The table below lists the effective hole mass and effective electron mass of 15 crystals that contain arsenic, as calculated with LDA in SIESTA. Relaxation of the crystal structures had been carried out beforehand with PBE. Unlike the other columns, the mean atomic mass is obtained from the formula alone and not from the calculations.

```
crystal         structure  mean atomic mass (u)  hole mass (mₑ)  electron mass (mₑ)
Li2Zn2AsP             R3m                  41.8             0.1                0.07
AlGaAsP               R3m                  50.7             0.2                0.10
AlGa2In3AsP5           P1                  61.7             0.1                0.07
Al5GaIn6As2P10         P1                  56.4             0.2                0.10
AlGa7As5P3             Cm                  61.4             0.1                0.05
Al2InAs2P            Imm2                  58.3             0.2                0.09
Li2TaAsO6              R3                  36.6             2.2                0.75
Al2GaInAs2P2         P3m1                  56.3             0.3                0.10
Al5As2P3              R3m                  37.8             0.3                0.33
Na2TaAsO6             R-3                  39.8             2.1                0.45
Al2GaAs2P            Imm2                  50.8             0.2                0.21
Al5GaSb2As4            P1                  62.3             0.2                0.07
AlIn2AsP2            P3m1                  65.6             0.1                0.06
TaAg2AsO6             R-3                  56.8             1.9                0.51
Bi3AsO7               P-1                  74.0             1.8                0.91
```

Taken as a whole, the data suggest that a larger effective hole mass is usually accompanied by a larger effective electron mass. One departure from this pattern concerns Al2GaInAs2P2 and Al2GaAs2P. The effective hole mass of Al2GaInAs2P2 is larger (0.3 mₑ against 0.2 mₑ), while its effective electron mass is smaller (0.10 mₑ against 0.21 mₑ). The largest effective electron mass in the table belongs to Bi3AsO7 (0.91 mₑ), the smallest to AlGa7As5P3 (0.05 mₑ). Averaged over the 4 crystals that contain oxygen, the effective electron mass is 0.66 mₑ. For the others it is 0.11 mₑ.

The calculations do not show that every one of these crystals can be produced, and a number of them are purely hypothetical.